I calculated the band gaps of 8 crystals that contain oxygen with HSE06. The program used was VASP. The results are collected in the table. The structures used here come from an earlier relaxation with PBE. The calculations did not produce the mean atomic mass. It was worked out from the formula.

\begin{tabular}{lrrr}
\hline
crystal & structure & mean atomic mass (u) & band gap (eV) \\
\hline
Si3SnO8 & Pmm2 & 28 & 5.0 \\
CoO & rock salt & 37 & 0.0 \\
Zr2HfO6 & P-3m1 & 51 & 5.0 \\
La2TaAlO7 & Cmmm & 54 & 1.9 \\
LuScTa2O8 & P2 & 59 & 5.7 \\
Ag6WSiO8 & R3 & 62 & 2.0 \\
TiIr2WO8 & Pm & 62 & 0.0 \\
Ba2TeO & P3m1 & 105 & 2.0 \\
\hline
\end{tabular}

There is no obvious pattern linking the mean atomic mass to the band gap in these data.